The following values of change in volume per atom and distance to the site's neighbours were computed for 10 point defects in crystals that contain sulfur. All calculations were performed with SevenNet-l3i5+D3(BJ) in SevenNet 0.13.0.

| crystal | crystal structure | defect | change in volume (%) | mean distance to neighbours (Å) |
|---|---|---|---|---|
| InS | P6_3/mmc | Si-doped, cell of 32 atoms | -1.7 | 2.321 |
| Ga8Se5S3 | Cm | Cl-doped, cell of 32 atoms | 0.8 | 2.555 |
| In2SeS | P-6m2 | 12.5% P | -0.3 | 2.506 |
| Zn2TeS | R3m | 25% Ga | 4.5 | 2.570 |
| PtS2 | CdI2 type | 25% V | -0.7 | 2.362 |
| Mg3SeS2 | P3m1 | Ag-doped, cell of 24 atoms | 0.5 | 2.557 |
| Al4TeSe2S | P3m1 | As-doped, cell of 32 atoms | 0.0 | 2.410 |
| In4Se3S | P3m1 | 25% Pb, +1% biaxial strain in the (0001) plane | 0.9 | 2.924 |
| GaIn3Se2S2 | P3m1 | As-doped, cell of 32 atoms | 0.7 | 2.639 |
| Ga3InS4 | P3m1 | Si-doped, cell of 32 atoms | -0.6 | 2.287 |

If the crystals are compared pairwise, the one with the larger change in volume per atom mostly also has the larger distance to the site's neighbours. Exceptions do occur. For Cl-doped Ga8Se5S3, a change in volume per atom of 0.8 % is found together with a distance to the site's neighbours of 2.555 Å, and for Ag-doped Mg3SeS2, a change in volume per atom of 0.5 % together with a distance to the site's neighbours of 2.557 Å. Thus Cl-doped Ga8Se5S3 has the larger change in volume per atom, but its distance to the site's neighbours is smaller. The largest change in volume per atom in the table is found for Zn2TeS with 25% Ga, at 4.5 %, and the smallest change in volume per atom for Si-doped InS, at -1.7 %.